This entry collects the density and minimum optical phonon frequency of 12 crystals of four elements. The values are results of PBEsol calculations performed with GPAW.

```json
[
  {"crystal": "Si2GeSnO8 (Pmmm)", "density (g/cm³)": 5.555, "min. optical phonon at Γ (cm⁻¹)": 135},
  {"crystal": "ZrHfSeO3 (Pmm2)", "density (g/cm³)": 7.078, "min. optical phonon at Γ (cm⁻¹)": 51},
  {"crystal": "ZnCdNCl (R3m)", "density (g/cm³)": 5.296, "min. optical phonon at Γ (cm⁻¹)": 51},
  {"crystal": "CuAuSnBi (P3m1)", "density (g/cm³)": 11.212, "min. optical phonon at Γ (cm⁻¹)": 74},
  {"crystal": "ScAlAsP (Pmn2_1)", "density (g/cm³)": 3.326, "min. optical phonon at Γ (cm⁻¹)": 34},
  {"crystal": "SrCaSn2O6 (P4/mmm)", "density (g/cm³)": 5.829, "min. optical phonon at Γ (cm⁻¹)": -204},
  {"crystal": "NaSeCN (R3m)", "density (g/cm³)": 2.477, "min. optical phonon at Γ (cm⁻¹)": 51},
  {"crystal": "MgInHC (P4/mmm)", "density (g/cm³)": 5.053, "min. optical phonon at Γ (cm⁻¹)": 52},
  {"crystal": "SrGaSnH (P3m1)", "density (g/cm³)": 5.376, "min. optical phonon at Γ (cm⁻¹)": 106},
  {"crystal": "NaTi2SbC (P4/mmm)", "density (g/cm³)": 5.230, "min. optical phonon at Γ (cm⁻¹)": 46},
  {"crystal": "SiGeSn2O8 (Cmmm)", "density (g/cm³)": 6.229, "min. optical phonon at Γ (cm⁻¹)": 120},
  {"crystal": "SnPbSeS (P3m1)", "density (g/cm³)": 6.791, "min. optical phonon at Γ (cm⁻¹)": 40}
]
```

For the crystals listed, knowledge of the minimum optical phonon frequency gives little indication of the density. Of the crystals in the table, Si2GeSnO8 has the highest minimum optical phonon frequency, at 135 cm⁻¹, and SrCaSn2O6 the lowest, at -204 cm⁻¹. By convention, an imaginary phonon frequency is reported in the table as a negative value. A structure that shows one is not stable in this form.